The band gap and effective hole mass of 17 crystals of three elements were computed at the WC level with FLEUR MaX-R8.1. The table below collects the results. Structural relaxation had been done earlier with PBEsol, and those structures were used as input. The mean atomic mass followed from the formula and was not part of the calculated results.

```
crystal                     mean atomic mass (u)  band gap (eV)  hole mass (mₑ)
CaTa2O6 (P-31m)                               55            4.2            2.01
HfSiO4 (Cmmm)                                 45            1.8            1.70
CsMgF3 (cubic perovskite)                     43            6.9            1.26
YGaO3 (R-3c)                                  41            4.1            1.25
CaMgO2 (R-3m)                                 24            4.3            0.88
AlInS3 (P6_3/mmc)                             48            1.1            0.78
RbInTe2 (I4/mcm)                             114            1.0            0.68
Ca2PBr (R-3m)                                 48            1.4            0.67
YTlBr4 (Cmmm)                                102            2.8            0.59
ScInN2 (Cm)                                   47            1.4            0.55
RbInSe2 (R-3m)                                90            1.0            0.53
RbCdBr3 (cubic perovskite)                    88            0.7            0.47
ScInN2 (R-3m)                                 47            1.8            0.40
InBN2 (P3m1)                                  38            0.8            0.37
B4PN3 (Cm)                                    15            1.1            0.35
Sc2GaN3 (I4/mmm)                              34            0.4            0.34
CdPb3Te4 (R-3m)                              156            0.3            0.24
```

CaTa2O6 had the largest effective hole mass in the table (2.01 mₑ), and CdPb3Te4 had the smallest effective hole mass (0.24 mₑ). As a tendency, the band gap was larger for crystals with a larger effective hole mass. One exception was RbInTe2: its effective hole mass was larger than that of ScInN2 (R-3m) (0.68 mₑ against 0.40 mₑ), yet its band gap was smaller (1.0 eV against 1.8 eV). Although CsMgF3 and YGaO3 were nearly matched in effective hole mass (1.26 mₑ against 1.25 mₑ), the band gap came out at 6.9 eV for CsMgF3 and 4.1 eV for YGaO3.